Density of states near the Fermi level and Fermi velocity of crystals that contain tantalum

The density of states near the Fermi level and Fermi velocity reported here for 7 crystals that contain tantalum are calculated values. I obtained them with r2SCAN, as implemented in Quantum ESPRESSO, and list them in the table. For the geometries, I used structures relaxed beforehand with a different method, PBE. The mean atomic mass is given for reference and comes from the chemical formula, not from any calculation.

```
crystal	structure	mean atomic mass (u)	DOS within 0.2 eV of the Fermi level (states/eV per atom)	mean Fermi velocity (×10⁵ m/s)
TaMo	Cmmm	138.4	0.709	6.628
TaAlCo2	P4/mmm	81.4	0.698	3.861
TaMo2	Fmmm	124.3	0.492	7.606
TaC	rock salt	96.5	0.321	9.392
ScTaS2	P-3m1	72.5	0.291	3.225
TaMnN2	P-6m2	66.0	0.247	2.207
TaP	WC type	106.0	0.155	3.742
```

The calculated Fermi velocity is lowest for TaMnN2, with 2.207 ×10⁵ m/s, and highest for TaC, with 9.392 ×10⁵ m/s. The mean atomic mass and the Fermi velocity broadly go together in this table. A higher mean atomic mass usually comes with a higher Fermi velocity. The trend breaks down for TaMo relative to TaC. Its mean atomic mass is higher, at 138.4 u against 96.5 u, but its Fermi velocity is lower, at 6.628 ×10⁵ m/s against 9.392 ×10⁵ m/s.